Computed density and minimum optical phonon frequency of selected crystals that contain phosphorus

Listed below are the density and minimum optical phonon frequency of 20 crystals that contain phosphorus. All values were calculated at the SevenNet-l3i5+D3(BJ) level, with SevenNet used throughout.

| crystal | structure | density (g/cm³) | min. optical phonon at Γ (cm⁻¹) |
|---|---|---|---|
| Al5SbAs2P2 | Imm2 | 3.40 | 61.66 |
| Al3In5As4P4 | Cm | 4.52 | 47.65 |
| Al2BiPO8 | P222 | 3.86 | -102.00 |
| AlInP2 | R3m | 3.74 | 81.76 |
| AuAsP2S7 | C2 | 3.77 | 42.82 |
| Bi2PICl2 | Pmn2_1 | 5.83 | 26.43 |
| Mg2PI | R3m | 3.04 | 24.27 |
| HfRhP | half-Heusler | 10.14 | 195.47 |
| Al3P2N | P3m1 | 2.68 | 77.57 |
| GaInP2 | P-4m2 | 4.51 | 86.93 |
| KPTeH2O3 | Cm | 3.18 | 64.75 |
| AlIn4As4P | Cm | 5.08 | 49.17 |
| AlInP2 | P-4m2 | 3.71 | 107.06 |
| GaInSbP | Pmm2 | 5.20 | 73.11 |
| Hf2PS2Cl | Pm | 6.12 | 68.89 |
| In2PN | Pmc2_1 | 5.72 | 58.61 |
| Al2SbPO8 | P222 | 3.12 | -48.77 |
| ScPdP | half-Heusler | 5.53 | 179.36 |
| Al2In3As3P2 | R3m | 4.54 | 38.16 |
| Mg2PCl | R3m | 2.00 | 66.85 |

From the values obtained, no clear connection between the minimum optical phonon frequency and the density is found. Of all entries, HfRhP has the highest minimum optical phonon frequency and Al2BiPO8 the lowest, with 195.47 cm⁻¹ and -102.00 cm⁻¹ respectively.

For the tabulated phonon frequencies, a negative sign marks an imaginary value. A structure that shows one or more such values is not stable in its present form. No conclusion on whether each of these crystals can be made is drawn from calculations of this kind. Some exist only on paper.